Young's modulus, lattice parameter a and elastic constant C12 of crystals with the cubic perovskite structure from calculation

The table below collects the calculated Young's modulus, lattice parameter a and elastic constant C12 of 14 crystals with the cubic perovskite structure, obtained with PET-OMAD-S in UPET.

| crystal | Young's modulus (GPa) | a (Å) | C12 (GPa) |
|---|---|---|---|
| BaTiO3 | 272.09 | 3.97 | 108 |
| BaTaO3 | 244.73 | 4.07 | 100 |
| CaTiO3 | 268.63 | 3.84 | 97 |
| MgSnO3 | 185.21 | 3.99 | 88 |
| HfPbO3 | 224.43 | 4.11 | 88 |
| BaZrO3 | 231.14 | 4.18 | 77 |
| SrHfO3 | 248.79 | 4.10 | 75 |
| SrZrO3 | 224.63 | 4.13 | 72 |
| RbMgF3 | 110.33 | 4.06 | 45 |
| MgTlH3 | 55.50 | 3.97 | 27 |
| CsCaH3 | 50.60 | 4.54 | 9 |
| CsPbBr3 | 19.76 | 5.87 | 5 |
| CsGeI3 | 30.71 | 5.83 | 4 |
| CsSnI3 | 17.80 | 6.12 | 0 |

With 108 GPa, BaTiO3 has the highest elastic constant C12 in the table, and CsSnI3 has the lowest, at 0 GPa. A higher Young's modulus is, for the most part, accompanied by a higher elastic constant C12.

Against this tendency, SrHfO3 has a higher Young's modulus than MgSnO3 (248.79 GPa against 185.21 GPa) but a lower elastic constant C12 (75 GPa against 88 GPa). For the 4 crystals that contain caesium, the elastic constant C12 averages 4 GPa, whereas the other crystals average 78 GPa.